**A table of crystals of space group C2 with their band gap and mean nearest-neighbour distance**

For 16 crystals of space group C2, the band gap and mean nearest-neighbour distance given below were calculated with PBE using VASP 6.6.1. The mean atomic mass was obtained from the chemical formula rather than from the calculations.

```
crystal         band gap (eV)  mean nearest-neighbour distance (Å)  mean atomic mass (u)
Zn7Cu3                    0.0                               2.6169                  64.8
ZnAg2SiSe4                0.0                               2.4009                  78.1
GaAgSeS                   0.5                               2.4226                  72.2
CsTlBi2O4                 2.3                               2.2951                 102.4
MgZn2Cd3Hg2Te8            0.5                               2.7523                 119.6
Ge2TeS3                   1.6                               2.3178                  61.5
Ag4AuBi                   0.0                               2.9477                 139.6
V2FeAuO7                  0.5                               1.7843                  42.4
YSc2Al2InN6               1.5                               2.1408                  36.0
Sc2Ta2Al3GaSi4            0.0                               2.6778                  59.6
Al8Cu3Pt                  0.0                               2.5344                  50.1
Pb6Te3Se2S                0.6                               3.0421                 151.3
ZrSnSe2S2                 1.0                               2.4704                  72.0
GaTlTeSe                  0.2                               2.7368                 120.2
AlGaIn2Te2S2              0.5                               2.6055                  80.7
K2FeCoSe4                 0.0                               2.6034                  63.6
```

Of all entries, Pb6Te3Se2S has the largest mean nearest-neighbour distance (3.0421 Å) and V2FeAuO7 has the smallest (1.7843 Å). The mean atomic mass and the mean nearest-neighbour distance tend to rise together: a higher mean atomic mass usually means a larger mean nearest-neighbour distance. For CsTlBi2O4 and Sc2Ta2Al3GaSi4, the mean atomic mass is 102.4 u and 59.6 u, and the mean nearest-neighbour distance is 2.2951 Å and 2.6778 Å. Here the crystal with the higher mean atomic mass has the smaller mean nearest-neighbour distance, against the tendency. ZnAg2SiSe4 and K2FeCoSe4 form a further exception: ZnAg2SiSe4 has the higher mean atomic mass (78.1 u against 63.6 u), yet its mean nearest-neighbour distance of 2.4009 Å is smaller than the 2.6034 Å of K2FeCoSe4.

Band gaps calculated with PBE are usually smaller than measured ones.